Results for crystals of space group R-3m that contain chlorine, density of states near the Fermi level, density and mean nearest-neighbour distance

For 7 crystals of space group R-3m that contain chlorine, I calculated density of states near the Fermi level, density and mean nearest-neighbour distance with rev-vdW-DF2 in VASP, and the table collects them. Keep in mind that the mean atomic mass is simply worked out from the formula.

| crystal | DOS within 0.2 eV of the Fermi level (states/eV per atom) | density (g/cm³) | mean nearest-neighbour distance (Å) | mean atomic mass (u) |
|---|---|---|---|---|
| LaCl | 1.710 | 4.507 | 2.9070 | 87 |
| YCl | 1.660 | 3.771 | 2.7625 | 62 |
| ScCl | 1.829 | 2.915 | 2.5743 | 40 |
| FeCl2 | 0.808 | 3.439 | 2.4498 | 42 |
| CuCl2 | 1.107 | 3.785 | 2.4251 | 45 |
| CdMoCl6 | 0.684 | 2.751 | 2.4242 | 53 |
| N2ClO | 0.597 | 2.504 | 1.9476 | 20 |

For N2ClO the density of states near the Fermi level is 0.597 states/eV per atom, the lowest in the set, whereas ScCl reaches 1.829 states/eV per atom, the highest. By and large, the mean nearest-neighbour distance is larger for crystals whose density of states near the Fermi level is higher. ScCl goes against this: its density of states near the Fermi level is higher than that of LaCl (1.829 states/eV per atom against 1.710 states/eV per atom), yet its mean nearest-neighbour distance is smaller, 2.5743 Å against 2.9070 Å. In the series ScCl 1.829 states/eV per atom, YCl 1.660 states/eV per atom, LaCl 1.710 states/eV per atom, the density of states near the Fermi level neither rises nor falls steadily down the group.